Calculated lattice parameter b, lattice parameter a and transverse speed of sound of crystals of space group P2/m

What follows are 10 crystals of space group P2/m with their lattice parameter b, lattice parameter a and transverse speed of sound. Every value comes from our own rigid-ion Morse calculations in LAMMPS 22 Jul 2025. These results do not show whether all the crystals here can be made. Some of them exist only on paper.

| crystal | b (Å) | a (Å) | transverse speed of sound (km/s) |
|---|---|---|---|
| TiSi3O8 | 2.829 | 4.3267 | 5.67 |
| Si3GeO8 | 2.788 | 4.3028 | 5.63 |
| SiGe3O8 | 2.855 | 4.3806 | 5.26 |
| SiGe2SnO8 | 2.944 | 4.4387 | 4.73 |
| Zr3GeO8 | 3.179 | 4.7307 | 4.66 |
| SiGeSn2O8 | 3.026 | 4.5328 | 4.55 |
| GeSn3O8 | 3.107 | 4.6637 | 4.25 |
| SiSn3O8 | 3.113 | 4.5968 | 4.23 |
| Mg4SiSnO8 | 2.993 | 5.0162 | 4.21 |
| Li2CoGeO4 | 2.921 | 5.0724 | 3.77 |

Of all the entries, TiSi3O8 has the highest transverse speed of sound, at 5.67 km/s, and Li2CoGeO4 has the lowest, at 3.77 km/s. Crystals with a larger lattice parameter a tend to have a lower transverse speed of sound, though this is a tendency and not a strict rule. For Zr3GeO8 and SiSn3O8 the rule breaks down. The lattice parameter a is 4.7307 Å for Zr3GeO8 and 4.5968 Å for SiSn3O8, while the transverse speed of sound is 4.66 km/s for Zr3GeO8 and 4.23 km/s for SiSn3O8, so the transverse speed of sound of Zr3GeO8 is higher. Averaged over the 7 crystals that contain silicon, the transverse speed of sound is 4.90 km/s, compared with 4.23 km/s for the remaining ones.